**Table of band gap and electron affinity for films with (10-10) faces that contain oxygen**

The table lists the band gap and electron affinity of 10 films with (10-10) faces that contain oxygen, as calculated with HSE06@PBE in GPAW. Prior to the calculations, each crystal structure had been relaxed with r2SCAN.

| crystal | crystal structure | film | band gap (eV) | electron affinity (eV) |
|---|---|---|---|---|
| MgZn2Cd3O6(10-10) | P31m | 15.2 Å | 2.09 | 4.8 |
| KAlMo2O8(10-10) | P-3m1 | 9.7 Å | 2.12 | 5.5 |
| ZnO(10-10) | wurtzite | 8.5 Å | 2.68 | 4.6 |
| HfGeO4(10-10) | P6_3mc | 5.2 Å | 2.94 | 4.1 |
| AlInO3(10-10) | P6_3/mmc | 8.5 Å | 3.03 | 3.9 |
| YAuO2(10-10) | P6_3/mmc | 6.1 Å | 3.77 | 2.4 |
| MgO(10-10) | wurtzite | 5.7 Å | 4.55 | 2.3 |
| LaYO3(10-10) | R32 | 3.5 Å | 4.58 | 1.5 |
| SiO2(10-10) | R32 | 4.6 Å | 5.68 | 2.8 |
| HfSiO4(10-10) | P6_3mc | 5.1 Å | 6.34 | 2.5 |

Of all crystals listed, KAlMo2O8(10-10) has the largest electron affinity (5.5 eV), while LaYO3(10-10) has the smallest (1.5 eV). Crystals with a larger electron affinity tend to have a smaller band gap. An exception is found in SiO2(10-10) and YAuO2(10-10): although the electron affinity of SiO2(10-10) is larger (2.8 eV against 2.4 eV), its band gap is larger than that of YAuO2(10-10) (5.68 eV against 3.77 eV). Similarly, HfSiO4(10-10) and MgO(10-10) do not conform. The electron affinity of HfSiO4(10-10), 2.5 eV, is larger than the 2.3 eV of MgO(10-10). Even so, the band gap of HfSiO4(10-10) (6.34 eV) is larger than that of MgO(10-10) (4.55 eV).